Films with (11-20) faces that contain carbon: electron affinity, surface energy, mean nearest-neighbour distance and ionisation energy

Below are the electron affinity, surface energy, mean nearest-neighbour distance and ionisation energy of 7 films with (11-20) faces that contain carbon. The calculations used PBEsol as implemented in the unnamed plane-wave code.

```
crystal            crystal structure   film  electron affinity (eV)  surface energy (J/m²)  mean nearest-neighbour distance (Å)  ionisation energy (eV)
SiC2(11-20)                     P3m1  8.8 Å                     4.9                   2.22                                1.665                   4.960
WSiC2(11-20)                     R3m  6.2 Å                     4.7                   2.21                                1.876                   4.778
AlInCO(11-20)                   P3m1  3.5 Å                     4.2                   0.58                                1.887                   5.374
Si3GeSnC3(11-20)                 R3m  8.4 Å                     4.5                   1.12                                1.951                   4.522
Si2GeC(11-20)                    R3m  3.4 Å                     4.2                   0.53                                1.990                   4.875
Si3Ge2SnC2(11-20)               P3m1  3.6 Å                     4.1                   0.75                                2.023                   4.995
Si9C(11-20)                      R3m  3.7 Å                     4.6                   0.93                                2.137                   5.189
```

Of all entries, SiC2(11-20) has the largest electron affinity (4.9 eV) and Si3Ge2SnC2(11-20) the smallest electron affinity (4.1 eV). Compared pair by pair, the crystal whose surface energy is higher usually has the larger electron affinity too. Si3Ge2SnC2(11-20) and Si2GeC(11-20) go against this tendency. Si3Ge2SnC2(11-20) has the higher surface energy (0.75 J/m² against 0.53 J/m²), yet its electron affinity is smaller: 4.1 eV against 4.2 eV. Averaged over the 3 crystals that contain germanium, the electron affinity is 4.3 eV. For the rest it is 4.6 eV.